Below are the outward shift of the neighbours and maximum shift of a host atom of 14 point defects in crystals that contain antimony. All values were calculated with LDA in VASP.

| crystal | crystal structure | defect | mean outward shift of neighbours (Å) | max. shift of a host atom (Å) |
|---|---|---|---|---|
| GaInSb2 | P3m1 | Sb vacancy (site 1 of 6), cell of 35 atoms | −0.718 | 2.726 |
| Al3Ga3Sb5P | P3m1 | Sb vacancy (site 1 of 5), cell of 35 atoms | −0.574 | 0.985 |
| Al5GaSb6 | P3m1 | Sb vacancy (site 4 of 6), cell of 47 atoms | −0.507 | 1.088 |
| Ga5SbAs4 | R3m | As vacancy (site 4 of 4), cell of 29 atoms | −0.364 | 0.621 |
| AlInSbP | R3m | Sb vacancy, cell of 27 atoms | −0.311 | 0.660 |
| GaAlSb2 | Cm | Ga vacancy (site 1 of 3), cell of 35 atoms | −0.304 | 0.378 |
| AlSb | wurtzite | Al vacancy, +2.25% biaxial strain in the (0001) plane, cell of 35 atoms | −0.209 | 0.331 |
| AlGaSbAs | Pm | Al-on-As antisite (site 2 of 2), cell of 32 atoms | 0.011 | 0.101 |
| BiSbTeSe2 | – | Bi-on-Sb antisite, sheet, cell of 20 atoms | 0.064 | 0.095 |
| Ga6Sb5As | P3m1 | As-on-Ga antisite (site 1 of 6), cell of 36 atoms | 0.122 | 0.182 |
| SnBiSbS4 | – | Sb vacancy, sheet, cell of 27 atoms | 0.130 | 0.307 |
| Al2InSb3 | P3m1 | Sb-on-In antisite, cell of 24 atoms | 0.156 | 0.305 |
| In2SbP | P-4m2 | In-on-P antisite, cell of 32 atoms | 0.159 | 0.205 |
| Ga5InSbAs5 | P3m1 | Sb-on-Ga antisite (site 5 of 5), cell of 36 atoms | 0.267 | 0.292 |

The largest outward shift of the neighbours belongs to the Sb-on-Ga antisite in Ga5InSbAs5, at 0.267 Å, while the Sb vacancy in GaInSb2 has the smallest, at −0.718 Å. As a tendency, the maximum shift of a host atom decreases as the outward shift of the neighbours increases, so crystals with a larger outward shift of the neighbours mostly show a smaller maximum shift of a host atom. An exception is the Sb-on-In antisite in Al2InSb3, whose outward shift of the neighbours of 0.156 Å is larger than that of the Al-on-As antisite in AlGaSbAs (0.011 Å), while its maximum shift of a host atom, 0.305 Å, is larger than that of the Al-on-As antisite in AlGaSbAs, 0.101 Å. The comparison of the Sb-on-Ga antisite in Ga5InSbAs5 and the Bi-on-Sb antisite in BiSbTeSe2 gives one more exception. For the Sb-on-Ga antisite in Ga5InSbAs5, the outward shift of the neighbours is 0.267 Å and the maximum shift of a host atom is 0.292 Å, while for the Bi-on-Sb antisite in BiSbTeSe2 they are 0.064 Å and 0.095 Å, so here the larger outward shift of the neighbours comes with a maximum shift of a host atom that is larger.